Listed below are 7 crystals of space group Pmm2 that contain selenium, each with its shear modulus, lattice parameter a, formation energy and bulk modulus, all calculated with PET-OMAD-S+D3(BJ) as implemented in UPET.

```
crystal    shear modulus (GPa)   a (Å)  formation energy (eV/atom)  bulk modulus (GPa)
Cd4TeSe2S                 13.7  4.2899                     -0.4593                  55
Zn4Te3Se                  24.3  4.1694                     -0.3739                  57
Mg4TeSe2S                 12.4  4.2135                     -1.1324                  48
Cd3TeSeS                  14.0  4.2883                     -0.4560                  54
MgZn5Se6                  24.6  3.9696                     -0.6911                  64
Cd4Te3Se                  12.8  4.4640                     -0.3168                  48
Mg4Te3Se                  10.2  4.4144                     -0.8529                  40
```

Of the crystals listed, Cd4Te3Se has the largest lattice parameter a, at 4.4640 Å, and MgZn5Se6 the smallest lattice parameter a, at 3.9696 Å. The lattice parameter a and the bulk modulus move in opposite directions in most cases, though not in every pair of crystals. Cd4TeSe2S departs from this tendency. Its lattice parameter a is larger than that of Mg4TeSe2S (4.2899 Å against 4.2135 Å), yet its bulk modulus is higher (55 GPa against 48 GPa). Of the crystals in the table, 3 contain cadmium. Their mean lattice parameter a is 4.3474 Å, while that of the remaining crystals is 4.1917 Å.